The table lists the volume per atom and maximum zone-centre phonon frequency without LO shift of 7 crystals of space group C2/m that contain tin. All values were calculated with PET-OMat-S in UPET.

\begin{tabular}{lrr}
\hline
crystal & volume per atom (Å³) & max. phonon at Γ, no LO shift (cm⁻¹) \\
\hline
V2NiSnO8 & 13.099 & 948.4 \\
Ta2NiSnO8 & 14.183 & 908.1 \\
Nb2NiSnO8 & 14.229 & 900.1 \\
Ni3Sn4 & 18.205 & 236.9 \\
Si5Sn & 22.614 & 487.9 \\
BaAg2SnS4 & 24.339 & 248.2 \\
Sn5TeSe4 & 28.748 & 126.5 \\
\hline
\end{tabular}

No crystal in the table has a volume per atom above that of Sn5TeSe4, which is 28.748 Å³. None has a volume per atom below that of V2NiSnO8, which is 13.099 Å³. The table shows a tendency. The volume per atom mostly falls as the maximum zone-centre phonon frequency without LO shift grows. Si5Sn and Ni3Sn4 form an exception. Si5Sn has the higher maximum zone-centre phonon frequency without LO shift of the two, with 487.9 cm⁻¹ against 236.9 cm⁻¹. Its volume per atom, however, is larger, with 22.614 Å³ against 18.205 Å³.